**Volume per atom and band gap for crystals of space group P1 that contain sulfur**

Calculated values (PBE, the unnamed code) of the volume per atom and band gap are listed for 7 crystals of space group P1 that contain sulfur. The column of mean atomic mass is derived from the formula alone.

```
crystal       mean atomic mass (u)  volume per atom (Å³)  band gap (eV)
Mg2ZnCd9S6O6                    59                 19.73           0.54
Sn2PbS3                         90                 27.11           0.84
CdS5                            45                 31.74           0.93
Be3S5                           23                 16.72           1.15
Zn4SeS3                         55                 20.96           1.73
Al3S4I                          42                 32.28           2.36
Mg4Zn3Be5S12                    30                 18.51           3.38
```

The largest band gap belongs to Mg4Zn3Be5S12, at 3.38 eV. The smallest belongs to Mg2ZnCd9S6O6, at 0.54 eV. The band gap tends to be smaller where the mean atomic mass is higher. Counterexample: Al3S4I and Be3S5. Mean atomic mass: 42 u and 23 u. Band gap: 2.36 eV and 1.15 eV. So Al3S4I has the higher mean atomic mass and yet the larger band gap.